Work function, density of states near the Fermi level and surface energy, computed for films with (110) faces

The table below lists work function, density of states near the Fermi level and surface energy for 15 films with (110) faces, all calculated with PBE in SIESTA 5.4.2.

```
crystal         crystal structure    film  work function (eV)  DOS within 0.2 eV of the Fermi level (states/eV per atom)  surface energy (J/m²)
Hf3TiC2N2(110)               P4mm   9.1 Å                 2.8                                                      0.175                    1.5
Cu(110)                       fcc   7.6 Å                 4.2                                                      0.329                    1.9
CdTe(110)               rock salt  10.7 Å                 4.6                                                      0.361                    0.4
Zn2NiPd(110)                 Pmmm   6.5 Å                 4.5                                                      0.378                    1.6
Pd2BC2(110)                I4/mmm   8.2 Å                 4.9                                                      0.418                    1.0
ZrTiSi4(110)                 F222   4.3 Å                 3.3                                                      0.436                    1.8
In3Sn2(110)                  C2/m  13.8 Å                 3.8                                                      0.469                    0.3
TiSiGe(110)                  F222   8.5 Å                 3.8                                                      0.567                    1.9
Al3Rh(110)                 P4/mmm  10.1 Å                 4.3                                                      0.597                    1.6
YInAg(110)                   I4mm   9.9 Å                 3.1                                                      0.650                    0.8
ZrMnInAu(110)                P4mm   9.8 Å                 3.8                                                      0.736                    1.1
TiCu(110)                  P4/nmm   8.8 Å                 4.0                                                      0.833                    2.0
Mo(110)                       bcc   8.9 Å                 4.2                                                      0.975                    3.0
TiTaRe2(110)              Heusler   6.7 Å                 4.3                                                      1.147                    3.3
Nb(110)                       bcc   9.3 Å                 4.1                                                      1.329                    2.2
```

Across these crystals, work functions and surface energies vary without evident connection. Among the 3 crystals that contain indium, the work function averages 3.6 eV. The remaining crystals average 4.1 eV.